**Computed maximum atomic spin moment, density and lattice parameter a for crystals of space group P4/mmm that contain oxygen**

The table lists maximum atomic spin moment, density and lattice parameter a for 10 crystals of space group P4/mmm that contain oxygen. We compute all values with PBE in the unnamed plane-wave code.

| crystal | max. spin moment of an atom (μB) | density (g/cm³) | a (Å) |
|---|---|---|---|
| SrEuO2 | 6.6 | 6.669 | 3.63 |
| SrHfFe2O6 | 1.9 | 7.419 | 3.74 |
| Ba2TiTaO6 | 0.1 | 7.343 | 4.07 |
| KLaCr2O6 | 1.6 | 5.504 | 3.88 |
| SrZrFe2O6 | 2.2 | 5.973 | 3.77 |
| LaGdV2O6 | 6.7 | 7.069 | 3.87 |
| Sr2RuSnO6 | 1.0 | 6.189 | 4.01 |
| Ba2VBiO6 | 0.5 | 6.869 | 4.27 |
| Sr2NbFeO6 | 3.1 | 5.461 | 3.97 |
| La2MnAlO6 | 2.8 | 6.602 | 3.87 |

The table shows the maximum atomic spin moment mostly running against the lattice parameter a: larger lattice parameter a, smaller maximum atomic spin moment. Compare Sr2NbFeO6 with SrHfFe2O6: the lattice parameter a of Sr2NbFeO6 is larger (3.97 Å against 3.74 Å), and still its maximum atomic spin moment is larger, at 3.1 μB against 1.9 μB. The lattice parameter a hardly separates KLaCr2O6 (3.88 Å) from LaGdV2O6 (3.87 Å). The maximum atomic spin moment does, with 1.6 μB against 6.7 μB.